**Crystals that contain magnesium, calculated isotopically pure lattice thermal conductivity at 300 K and mean nearest-neighbour distance**

Calculated values (PET-OMat-S+D3(BJ), UPET 0.3.1) of the isotopically pure lattice thermal conductivity at 300 K and mean nearest-neighbour distance are tabulated for 8 crystals that contain magnesium.

```
crystal    structure  lattice thermal conductivity at 300 K, single isotopes (W/(m K))  mean nearest-neighbour distance (Å)
KMgSb         P4/nmm                                                               3.8                                3.129
CaMg2Bi2       P-3m1                                                               3.9                                2.985
NaMgSb        P4/nmm                                                               2.7                                2.951
MgZn3Te4       P-43m                                                              11.0                                2.661
Mg3HgSe4       P-43m                                                               2.4                                2.576
MgZn2Se2S       Imm2                                                              11.5                                2.420
MgZn2S3          R3m                                                              16.3                                2.346
MgO        rock salt                                                              60.9                                2.106
```

The largest mean nearest-neighbour distance in the table is found for KMgSb (3.129 Å), the smallest for MgO (2.106 Å). A tendency is seen for the isotopically pure lattice thermal conductivity at 300 K to be lower in crystals whose mean nearest-neighbour distance is larger. An exception is CaMg2Bi2: its mean nearest-neighbour distance is larger than that of Mg3HgSe4 (2.985 Å against 2.576 Å), yet its isotopically pure lattice thermal conductivity at 300 K is higher (3.9 W/(m K) against 2.4 W/(m K)).